Crystals of space group Pmc2_1: calculated effective electron mass, minimum direct gap and density

Listed below are 12 crystals of space group Pmc2_1 together with their effective electron mass, minimum direct gap and density. These values were obtained from PBEsol calculations in VASP.

\begin{tabular}{lrrr}
\hline
crystal & electron mass (mₑ) & minimum direct gap (eV) & density (g/cm³) \\
\hline
NaHS & 0.4 & 3.034 & 1.43 \\
GaAlN2 & 0.2 & 2.985 & 4.75 \\
CaAlNO & 0.4 & 2.313 & 3.04 \\
ZnGeO2 & 0.8 & 2.144 & 4.66 \\
AlInP2 & 0.3 & 1.592 & 3.72 \\
AlCdNO & 0.2 & 1.477 & 5.51 \\
SiGeSn2N4 & 0.3 & 1.272 & 6.22 \\
MgZn3O4 & 0.2 & 1.206 & 4.98 \\
AlGaAsP & 0.2 & 1.204 & 3.91 \\
HgSiH2O4 & 0.3 & 0.819 & 6.90 \\
Cu2BrCl & 0.2 & 0.541 & 5.00 \\
LiInSnO4 & 0.2 & 0.339 & 6.17 \\
\hline
\end{tabular}

Of the crystals in the table, HgSiH2O4 has the highest density, at 6.90 g/cm³, and NaHS has the lowest, at 1.43 g/cm³. A tendency is apparent: where the density is higher, the minimum direct gap is usually smaller. This does not hold for GaAlN2 and AlInP2. The density is 4.75 g/cm³ for GaAlN2 and 3.72 g/cm³ for AlInP2, whereas the minimum direct gap is 2.985 eV for GaAlN2 and 1.592 eV for AlInP2, so that the minimum direct gap of GaAlN2 is larger. Another case of this kind is found in AlCdNO and AlGaAsP. The density of AlCdNO, 5.51 g/cm³, is higher than that of AlGaAsP, 3.91 g/cm³. Nevertheless, the minimum direct gap of AlCdNO (1.477 eV) is larger than that of AlGaAsP (1.204 eV).

Calculations of this kind do not establish whether all of these crystals can be made, and some of them exist only on paper.